## Minimum direct gaps computed for a set of crystals that contain gallium

Using PBE in Quantum ESPRESSO, we computed the minimum direct gaps of 14 crystals that contain gallium. The table summarizes these results. The mean atomic mass follows from the composition. It is not an output of the calculations.

| crystal | structure | minimum direct gap (eV) | mean atomic mass (u) |
|---|---|---|---|
| Li4AlGa3O8 | P-3m1 | 2.984 | 24 |
| GaAlN2 | P-6m2 | 1.701 | 31 |
| Sc2GaN3 | I4/mmm | 0.535 | 34 |
| ScGaN2 | Pna2_1 | 3.296 | 36 |
| AlGaS3 | R3c | 1.511 | 39 |
| AlGa3InN5 | R3m | 0.845 | 42 |
| Al2GaInS6 | Cm | 1.360 | 43 |
| Al3Ga3AsP5 | Pmm2 | 1.529 | 43 |
| AlGa3Ag4O8 | P-3m1 | 1.802 | 50 |
| Ga4InP5 | Imm2 | 1.181 | 55 |
| Al3Ga4As7 | R3m | 0.597 | 63 |
| AlGa3Sb2P2 | Amm2 | 0.146 | 68 |
| SrGaSnH | P3m1 | 0.389 | 69 |
| GaAgSe2 | I-42d | 0.190 | 84 |

The minimum direct gap reaches its maximum of 3.296 eV for ScGaN2. Its minimum, 0.146 eV, belongs to AlGa3Sb2P2. A larger minimum direct gap usually goes with a lower mean atomic mass in this set. An exception appears for AlGa3Ag4O8 and Sc2GaN3. Their minimum direct gaps are 1.802 eV and 0.535 eV, so the minimum direct gap of AlGa3Ag4O8 is larger. Their mean atomic masses are 50 u and 34 u, so the mean atomic mass of AlGa3Ag4O8 is higher.